Calculations with r2SCAN, run in VASP, provide the distance to the site's neighbours and maximum atomic spin moment of the 9 point defects in crystals that contain oxygen in the table below.

| crystal | crystal structure | defect | mean distance to neighbours (Å) | max. spin moment of an atom (μB) |
|---|---|---|---|---|
| Li2ZrTeO6 | R3 | Nb-doped, cell of 40 atoms | 1.99 | 0.18 |
| Mg2ZnO3 | I4/mmm | 25% Li, +1.6% biaxial strain in the (001) plane | 2.14 | 0.21 |
| SiO2 | P4_12_12 | 12.5% Sb | 1.96 | 0.23 |
| NbAlO4 | C2/m | 25% Sn | 2.05 | 0.68 |
| Zr3HfO8 | P-4m2 | 16.7% Ta | 1.99 | 0.70 |
| BiVO4 | I4_1/a | Hf-doped, cell of 24 atoms | 2.00 | 0.88 |
| CoPdO2 | R-3m | 25% Fe | 1.93 | 3.48 |
| InFeO3 | R3c | 25% Cd | 2.28 | 4.10 |
| MgZn2CdO4 | Amm2 | Mn-doped, cell of 32 atoms | 2.04 | 4.39 |

Knowing the maximum atomic spin moment of a crystal in this table tells us little about its distance to the site's neighbours. Of all entries, InFeO3 with 25% Cd has the largest distance to the site's neighbours, at 2.28 Å, and CoPdO2 with 25% Fe the smallest distance to the site's neighbours, at 1.93 Å.